# Computed volume per atom and density for elemental crystals

Here we compare 10 elemental crystals by their volume per atom and density. Every value comes from a PBE+D3(BJ) calculation in VASP 6.6.1.

```
crystal  structure  volume per atom (Å³)  density (g/cm³)
K             Immm                  69.1             0.94
Ca             bcc                  40.0             1.66
Na             bcc                  33.9             1.12
Mg          P6/mmm                  23.9             1.69
Sc          I4/mmm                  23.7             3.15
S              R-3                  23.6             2.26
Cd        P6_3/mmc                  21.4             8.72
W            Pm-3n                  16.0            19.03
Re             fcc                  14.7            21.02
Ni             fcc                  10.5             9.27
```

No crystal here has a density above that of Re, 21.02 g/cm³, and none falls below that of K, 0.94 g/cm³. Crystals with a higher density mostly have a smaller volume per atom.

With a density of 1.66 g/cm³, Ca outranks Na at 1.12 g/cm³. Its volume per atom, however, comes out larger: 40.0 Å³ for Ca against 33.9 Å³ for Na. Although its atoms take up more room, Ca is denser than Na. Density equals mean atomic mass over volume per atom, and the mean atomic mass of Ca is 40.1 u, compared with 23.0 u for Na. That heavier mass explains the difference.